**The transverse speed of sound and elastic constant C33 of crystals of space group P-4m2 from calculation**

The calculations used SevenNet-0+D3(BJ) as implemented in SevenNet. They were carried out for 8 crystals of space group P-4m2. The table gives the resulting transverse speed of sound and elastic constant C33.

\begin{tabular}{lrr}
\hline
crystal & transverse speed of sound (km/s) & C33 (GPa) \\
\hline
Al2AsP & 3.23 & 127 \\
Al2SbAs & 2.33 & 89 \\
Al2BiAs & 1.81 & 71 \\
Al4BiSb3 & 1.86 & 70 \\
Ga4BiSb3 & 1.59 & 63 \\
In2BiAs & 1.18 & 56 \\
In4BiSb3 & 1.35 & 52 \\
In2BiSb & 1.28 & 51 \\
\hline
\end{tabular}

The highest elastic constant C33 in the table belongs to Al2AsP, with 127 GPa. The lowest belongs to In2BiSb, with 51 GPa. Where the elastic constant C33 is higher, the transverse speed of sound is mostly higher too.

An exception appears with Al2BiAs and Al4BiSb3. With 71 GPa, Al2BiAs has the higher elastic constant C33, while Al4BiSb3 has 70 GPa. The transverse speed of sound of Al2BiAs, 1.81 km/s, is lower than the 1.86 km/s of Al4BiSb3. The series Al4BiSb3 70 GPa, Ga4BiSb3 63 GPa, In4BiSb3 52 GPa follows one group of the periodic table downward. Each step lowers the elastic constant C33.